This table lists the band gaps of 15 crystals of two elements, calculated with LDA in GPAW. All geometries were relaxed with r2SCAN+rVV10 first, and the values here were calculated on those. The mean atomic mass isn't a calculated result. It follows directly from the formula.

```
crystal           band gap (eV)  mean atomic mass (u)
GeTe (Cmcm)                0.00                100.11
AuO2 (Fmmm)                0.00                 76.32
AuO2 (R-3m)                0.00                 76.32
CdI2 (CdI2 type)           2.23                122.07
CuSe (P4/nmm)              0.00                 71.26
NaCl (Cmcm)                4.31                 29.22
PbBr2 (Cmce)               2.22                122.34
Te2C (Pbcn)                0.88                 89.07
GeTe (wurtzite)            0.28                100.11
SiC (P6_3/mmc)             0.99                 20.05
HfS2 (R-3m)                0.96                 80.87
Se2C (rutile)              2.19                 56.65
Se2C (Pnma)                1.97                 56.65
PbO (Pbcm)                 1.99                111.60
Te2C (Cmce)                0.55                 89.07
```

There is no clear connection between the band gap and the mean atomic mass for these crystals. On average, the band gap is 0.43 eV for the 4 crystals that contain tellurium and 1.53 eV for the rest. PbBr2 and Se2C (rutile) have nearly the same band gap (2.22 eV and 2.19 eV), but clearly different values of mean atomic mass: 122.34 u and 56.65 u.